# Phosphorus-doped crystals: distance to the site's neighbours, change in volume per atom and maximum gap near the Fermi level

The table holds calculated distance to the site's neighbours, change in volume per atom and maximum gap near the Fermi level. It covers 6 phosphorus-doped crystals. The calculations used r2SCAN+D3(BJ)-ATM in the unnamed code.

| crystal | crystal structure | defect | mean distance to neighbours (Å) | change in volume (%) | max. gap near the Fermi level (eV) |
|---|---|---|---|---|---|
| CuBC4N4 | P-43m | P-doped, cell of 40 atoms | 1.5350 | 2.6 | 2.84 |
| AlN | zinc blende | P-doped, cell of 54 atoms | 2.1641 | 2.9 | 2.82 |
| TiO2 | Pnma | P-doped, cell of 24 atoms | 2.3947 | 5.3 | 0.44 |
| As2Te3 | R-3m | P-doped, cell of 35 atoms | 2.8274 | −1.1 | 0.40 |
| Sb2TeSe2 | R3m | P-doped, cell of 35 atoms | 2.8598 | −1.2 | 0.50 |
| Ca3SiO | Imma | P-doped, cell of 40 atoms | 3.3249 | −0.7 | 0.37 |

- As a rule, the distance to the site's neighbours is smaller where the maximum gap near the Fermi level is larger. The rule is not strict.
- An exception: P-doped Sb2TeSe2 has a larger maximum gap near the Fermi level than P-doped TiO2 (0.50 eV against 0.44 eV). Its distance to the site's neighbours is larger all the same (2.8598 Å against 2.3947 Å).
- Of all entries, P-doped CuBC4N4 has the largest maximum gap near the Fermi level: 2.84 eV. At the other end is P-doped Ca3SiO, with 0.37 eV.